Using VASP 6.6.1 with PBE, I obtained distance to the site's neighbours and density of states near the Fermi level for 8 point defects in crystals that contain titanium. These are listed in the table.

| crystal | crystal structure | defect | mean distance to neighbours (Å) | DOS within 0.4 eV of the Fermi level (states/eV per atom) |
|---|---|---|---|---|
| Ti4Si3Ge | P2/m | 8.33% Al, −1% biaxial strain in the (001) plane | 2.7564 | 0.612 |
| TiPtSi2 | Pmn2_1 | 12.5% Ta | 2.7425 | 0.425 |
| TiMoN2 | P3m1 | 25% P | 2.4599 | 0.556 |
| HfTiC2 | R-3m | O-doped, cell of 28 atoms | 2.3127 | 0.172 |
| TiAlC2 | R-3m | B-doped, cell of 28 atoms | 2.2861 | 0.390 |
| Hf3TiN4 | Cmmm | 8.33% W | 2.2551 | 0.354 |
| HfTiCN | P4/mmm | 25% Zr, +0.5% biaxial strain in the (001) plane | 2.2508 | 0.290 |
| Zr3TiN4 | R-3m | Hf-doped, cell of 32 atoms | 2.2434 | 0.357 |

Of all the crystals, Ti4Si3Ge with 8.33% Al has the largest distance to the site's neighbours, at 2.7564 Å, and Hf-doped Zr3TiN4 has the smallest, at 2.2434 Å. Crystals with a larger distance to the site's neighbours mostly have a higher density of states near the Fermi level as well.

An exception is O-doped HfTiC2: its distance to the site's neighbours (2.3127 Å) is larger than that of Hf-doped Zr3TiN4 (2.2434 Å), yet its density of states near the Fermi level (0.172 states/eV per atom) is lower than that of Hf-doped Zr3TiN4 (0.357 states/eV per atom). Averaged over the 3 crystals that contain hafnium, the distance to the site's neighbours is 2.2729 Å, against 2.4977 Å for the remaining ones.